We calculated the band gaps of 10 crystals that contain thallium with HSE06. The calculations were run in VASP, and the results are collected in the table below. Before these calculations, the structures had been relaxed with another method, PBEsol. The mean atomic mass listed here follows from the formula alone and is not an output of the calculations.

| crystal | structure | mean atomic mass (u) | band gap (eV) |
|---|---|---|---|
| KAl2TlF8 | Cmmm | 37 | 6.4 |
| CsTiTlH6 | P3m1 | 43 | 2.4 |
| KMnTlF4 | I4mm | 53 | 3.3 |
| Ga2Tl2SeS3 | Pma2 | 90 | 1.1 |
| Cr3TlTe3 | P6_3/m | 106 | 0.0 |
| TlFe3Te3 | P6_3/m | 108 | 0.0 |
| NaTlI2 | P4/mmm | 120 | 2.6 |
| Tl2BrCl | R-3m | 131 | 2.7 |
| TlAgI2 | P4/mmm | 142 | 1.2 |
| TlBr | rock salt | 142 | 2.7 |

Knowing the band gap of a crystal here tells one little about its mean atomic mass.

Whether all of these crystals can be prepared is not something these calculations can answer. Some are known only from calculations.